Results for crystals of space group P-1: minimum direct gaps

The table lists the minimum direct gaps of 6 crystals of space group P-1, as calculated with PBE in VASP. Before these calculations, the structures were relaxed with PBEsol. No calculation is involved in the mean atomic mass, which is fixed by the formula.

| crystal | minimum direct gap (eV) | mean atomic mass (u) |
|---|---|---|
| Na4GeO4 | 3.1 | 25.40 |
| BaCdAs2O7 | 2.7 | 46.51 |
| Na4SnO4 | 2.2 | 30.52 |
| Na4PbO4 | 1.4 | 40.35 |
| RuP4 | 1.3 | 44.99 |
| RuAs4 | 0.7 | 80.15 |

In general, the mean atomic mass is lower where the minimum direct gap is larger. An exception is seen for BaCdAs2O7 and Na4PbO4: BaCdAs2O7 has the larger minimum direct gap of the two (2.7 eV against 1.4 eV), yet its mean atomic mass is higher (46.51 u against 40.35 u).